**Results for crystals of space group I-42d: elastic constant C13, shear modulus, elastic constant C11 and effective electron mass**

Runs with PBEsol in VASP 6.6.1 give the elastic constant C13, shear modulus, elastic constant C11 and effective electron mass of 7 crystals of space group I-42d shown below.

| crystal | C13 (GPa) | shear modulus (GPa) | C11 (GPa) | electron mass (mₑ) |
|---|---|---|---|---|
| CdSnP2 | 52.5 | 30.2 | 91 | 0.038 |
| MgZnSe2 | 48.4 | 20.1 | 73 | 0.143 |
| Al2CS | 90.6 | 66.8 | 175 | 0.317 |
| LiGaS2 | 41.8 | 21.5 | 67 | 0.334 |
| ZnSiAs2 | 56.0 | 44.3 | 117 | 0.342 |
| CuBS2 | 97.3 | 67.3 | 191 | 0.439 |
| AgBO2 | 164.4 | 83.8 | 340 | 0.480 |

Of all entries, LiGaS2 shows the lowest elastic constant C13, 41.8 GPa, and AgBO2 the highest elastic constant C13, 164.4 GPa. The order by elastic constant C11 and the order by elastic constant C13 match without exception.